Using GPAW at the PBEsol level, we obtained the density and effective hole mass of 9 crystals of space group P4mm that contain oxygen, as listed below.

```json
[
  {"crystal": "Mg2ZnCdO4", "density (g/cm³)": 5.72, "hole mass (mₑ)": 0.648},
  {"crystal": "PbZrO3", "density (g/cm³)": 8.03, "hole mass (mₑ)": 0.550},
  {"crystal": "SrTi2GeO6", "density (g/cm³)": 4.55, "hole mass (mₑ)": 0.633},
  {"crystal": "ZrTiGe2O6", "density (g/cm³)": 4.87, "hole mass (mₑ)": 0.634},
  {"crystal": "HfTiPb2O6", "density (g/cm³)": 9.13, "hole mass (mₑ)": 0.508},
  {"crystal": "ZrHfPb2O6", "density (g/cm³)": 9.09, "hole mass (mₑ)": 0.575},
  {"crystal": "TiGe2SnO6", "density (g/cm³)": 5.29, "hole mass (mₑ)": 0.737},
  {"crystal": "NaTi2BiO6", "density (g/cm³)": 5.75, "hole mass (mₑ)": 0.525},
  {"crystal": "BaCaTi2O6", "density (g/cm³)": 5.08, "hole mass (mₑ)": 1.372}
]
```

With few exceptions, the density is lower where the effective hole mass is larger. Exceptions do occur. TiGe2SnO6 has a larger effective hole mass than SrTi2GeO6 (0.737 mₑ against 0.633 mₑ), yet its density is higher (5.29 g/cm³ against 4.55 g/cm³).

Nor does the tendency hold for ZrHfPb2O6 and NaTi2BiO6. Here the effective hole mass of ZrHfPb2O6, 0.575 mₑ, is larger than the 0.525 mₑ of NaTi2BiO6, but the corresponding density values are 9.09 g/cm³ and 5.75 g/cm³, so the density of ZrHfPb2O6 is higher. HfTiPb2O6 shows the highest density in the set, 9.13 g/cm³, and SrTi2GeO6 the lowest, 4.55 g/cm³.